# Mean nearest-neighbour distance and effective hole mass for crystals that contain silicon, as calculated

Calculations with PBEsol in VASP give the mean nearest-neighbour distance and effective hole mass for the 7 crystals that contain silicon in the table below.

| crystal | mean nearest-neighbour distance (Å) | hole mass (mₑ) |
|---|---|---|
| Mg3ZnSi2Ge2N8 (P1) | 1.851 | 1.509 |
| HfSiGe2O8 (Immm) | 1.853 | 1.552 |
| LuScSi2O7 (C2/m) | 1.727 | 3.226 |
| CaSiP2 (I-42d) | 2.392 | 0.378 |
| ZnSiN2 (Pna2_1) | 1.815 | 1.176 |
| SiGeSn2N4 (Cm) | 1.895 | 0.616 |
| HfSiSnO6 (P1) | 1.761 | 3.760 |

The mean nearest-neighbour distance ranges from 1.727 Å for LuScSi2O7 up to 2.392 Å for CaSiP2. The effective hole mass and the mean nearest-neighbour distance tend to move in opposite directions: crystals with a larger effective hole mass usually have a smaller mean nearest-neighbour distance. HfSiGe2O8 and ZnSiN2 go against the tendency. Although the effective hole mass of HfSiGe2O8 is larger (1.552 mₑ versus 1.176 mₑ), its mean nearest-neighbour distance is larger than that of ZnSiN2 (1.853 Å versus 1.815 Å).